### Computed values of surface energy, work function and density of states near the Fermi level: films that contain silver

Calculations with PBE in VASP 6.6.1 gave the surface energy, work function and density of states near the Fermi level shown here for 16 films that contain silver.

```
crystal          crystal structure    film  surface energy (J/m²)  work function (eV)  DOS within 0.2 eV of the Fermi level (states/eV per atom)
LiAgH3(11-20)                  R3c  10.0 Å                  0.234                4.36                                                       0.07
AgSbTe2(11-20)                R-3m   6.5 Å                  0.361                4.60                                                       0.45
In4CuAg(100)                  I422  10.3 Å                  0.505                3.87                                                       0.50
LiAg3Pd2H4(010)               Amm2   9.2 Å                  0.509                4.49                                                       0.13
Li2AgSn(110)               Heusler   6.9 Å                  0.617                3.91                                                       0.41
Ag2F(11-20)              CdI2 type   4.6 Å                  0.625                4.43                                                       0.24
CuAg2Sn(100)                Pmn2_1   4.7 Å                  0.631                4.41                                                       0.54
SrAg2(110)                    Imma   4.1 Å                  0.675                2.98                                                       0.34
Ca2AgSi(010)                  Amm2   5.9 Å                  0.679                3.05                                                       0.71
YInAg(110)                    I4mm   4.9 Å                  0.694                3.58                                                       0.70
CdAg2(001)                    Immm   4.5 Å                  0.837                4.15                                                       0.33
NiCuAgSn(100)               Pmn2_1   6.7 Å                  0.895                4.58                                                       0.62
Al2CoAg(110)                P4/mmm   6.1 Å                  1.435                4.68                                                       0.63
Sc2Nb2AgAu(010)                 Cm   4.5 Å                  1.532                3.60                                                       0.99
Co2Cu4Ag(100)                 C2/m  15.8 Å                  1.692                4.50                                                       0.78
TiTaAl3Ag(010)                Amm2   4.0 Å                  1.717                3.98                                                       1.10
```

A relation between work function and density of states near the Fermi level cannot be made out from these values. Of all entries, Al2CoAg(110) has the largest work function, 4.68 eV, and SrAg2(110) the smallest work function, 2.98 eV.